### Calculated density of states near the Fermi level and substitution energy, point defects in crystals that contain molybdenum

The table covers 9 point defects in crystals that contain molybdenum. Their density of states near the Fermi level and substitution energy were not measured but calculated, using PBEsol as implemented in VASP.

```
crystal     crystal structure                      defect  DOS within 0.4 eV of the Fermi level (states/eV per atom)  substitution energy (eV)
NbMoCN                   P3m1   O-doped, cell of 36 atoms                                                        0.3                    -3.024
Hf2Mo2C3                  R3m  Nb-doped, cell of 28 atoms                                                        0.4                    -0.452
TaCo3Ni3Mo               Amm2  Ti-doped, cell of 32 atoms                                                        0.8                    -0.361
Mo                        bcc  Sn-doped, cell of 32 atoms                                                        0.6                     0.434
W3MoSi8                  P2/m  Mn-doped, cell of 24 atoms                                                        0.2                     0.435
InMo6As                  Pm-3  Hg-doped, cell of 32 atoms                                                        0.5                     0.598
WMoSi4                 P2_1/m  As-doped, cell of 24 atoms                                                        0.2                     1.190
Mo5SiB2                I4/mcm   C-doped, cell of 32 atoms                                                        0.6                     1.519
TaMoN2                  P-3m1   S-doped, cell of 36 atoms                                                        0.4                     2.057
```

Sn-doped Mo and Mn-doped W3MoSi8 showed that a similar substitution energy (0.434 eV against 0.435 eV) need not mean a similar density of states near the Fermi level: they had 0.6 states/eV per atom and 0.2 states/eV per atom. In this set, the density of states near the Fermi level did not follow the substitution energy in any clear way.

The defects were neutral, and their energies are for atoms exchanged with the pure elements.